Calculated defect formation energy, maximum shift of a host atom and density of states near the Fermi level for point defects in crystals that contain niobium

In this section we compare 9 point defects in crystals that contain niobium. With PBEsol in the unnamed plane-wave code, we calculate their defect formation energy, maximum shift of a host atom and density of states near the Fermi level, which the table lists.

| crystal | crystal structure | defect | defect formation energy (eV) | max. shift of a host atom (Å) | DOS within 0.4 eV of the Fermi level (states/eV per atom) |
|---|---|---|---|---|---|
| Nb | I4/mmm | Nb interstitial, +1.5% biaxial strain in the (001) plane, cell of 33 atoms | 4.8 | 1.15 | 1.085 |
| TiTa2NbCo8 | P3m1 | Ta vacancy (next to 12 Co, 3 Nb and 1 Ti), cell of 35 atoms | 2.6 | 0.33 | 1.365 |
| NbMo3As4 | Pm | Mo vacancy (site 1 of 3), −1% biaxial strain in the (001) plane, cell of 31 atoms | 0.9 | 0.17 | 0.515 |
| NbAl6W | P4/mmm | Nb-on-Al antisite (next to 8 Al, 2 Nb and 2 W), cell of 32 atoms | 1.1 | 0.13 | 0.407 |
| Nb15In | Pm-3m | In-on-Nb antisite (site 3 of 4), cell of 32 atoms | 0.3 | 0.08 | 1.058 |
| Ti5NbN6 | C2/m | Nb-on-Ti antisite (site 1 of 3), cell of 36 atoms | 1.5 | 0.06 | 0.418 |
| Nb2Al3Ni | P6_3/mmc | Al-on-Nb antisite, cell of 36 atoms | 1.5 | 0.05 | 0.522 |
| Nb4C3 | R-3m | C vacancy (site 2 of 2), cell of 27 atoms | -0.4 | 0.05 | 0.450 |
| Ta2NbC3 | P-3m1 | C vacancy (next to 6 Ta), cell of 23 atoms | 0.7 | 0.04 | 0.361 |

Most crystals follow one pattern here: the larger the maximum shift of a host atom, the higher the density of states near the Fermi level. The Nb-on-Al antisite in NbAl6W does not follow this trend. Its maximum shift of a host atom is larger than that of the Al-on-Nb antisite in Nb2Al3Ni (0.13 Å against 0.05 Å), but its density of states near the Fermi level is lower (0.407 states/eV per atom against 0.522 states/eV per atom). The Mo vacancy in NbMo3As4 and the In-on-Nb antisite in Nb15In also break the trend. The maximum shift of a host atom of the Mo vacancy in NbMo3As4 is larger (0.17 Å versus 0.08 Å), yet the Mo vacancy in NbMo3As4 has a lower density of states near the Fermi level, 0.515 states/eV per atom against 1.058 states/eV per atom. The Nb interstitial in Nb has the largest maximum shift of a host atom in the table (1.15 Å), and the C vacancy in Ta2NbC3 has the smallest maximum shift of a host atom (0.04 Å).

All defects here are neutral. Their energies refer to atoms exchanged with the pure elements.